Computed density, net spin moment per atom and mean nearest-neighbour distance of crystals that contain copper

We calculated the density, net spin moment per atom and mean nearest-neighbour distance of 10 crystals that contain copper with PBEsol. The calculations were run in VASP, and the results are collected in the table below. The mean atomic mass listed here follows from the formula alone and is not an output of the calculations.

| crystal | density (g/cm³) | net moment per atom (μB) | mean nearest-neighbour distance (Å) | mean atomic mass (u) |
|---|---|---|---|---|
| Zn3CuO4 (Cm) | 5.73 | 0.1 | 1.956 | 40 |
| MnCdCu4Si2Se8 (Pm) | 5.35 | 0.3 | 2.355 | 69 |
| CoCu4Ag (R-3m) | 8.00 | 0.3 | 2.374 | 70 |
| AlCo3Cu (P2/m) | 7.96 | 0.7 | 2.418 | 53 |
| Co2NiCu (R-3m) | 9.40 | 0.9 | 2.444 | 60 |
| Fe2NiCu (R-3m) | 8.81 | 1.4 | 2.478 | 58 |
| Mn2CuSe2S (P3m1) | 6.10 | 1.4 | 2.492 | 61 |
| Co2Cu2PtIr (P3m1) | 14.07 | 0.6 | 2.520 | 105 |
| MnCrInCu (P4mm) | 7.90 | 1.7 | 2.627 | 71 |
| CoCuAu2 (C2/m) | 14.99 | 0.4 | 2.656 | 129 |

The mean nearest-neighbour distance ranges from 1.956 Å for Zn3CuO4 to 2.656 Å for CoCuAu2. As a rule, crystals with a larger mean nearest-neighbour distance also have a higher mean atomic mass, though the tendency is not strict. Fe2NiCu and MnCdCu4Si2Se8 show an exception. The mean nearest-neighbour distance is larger for Fe2NiCu (2.478 Å, against 2.355 Å for MnCdCu4Si2Se8), yet the mean atomic mass of Fe2NiCu is lower: 58 u against 69 u.

Whether all of these crystals can be prepared is not something these calculations can answer. Some are known only from calculations.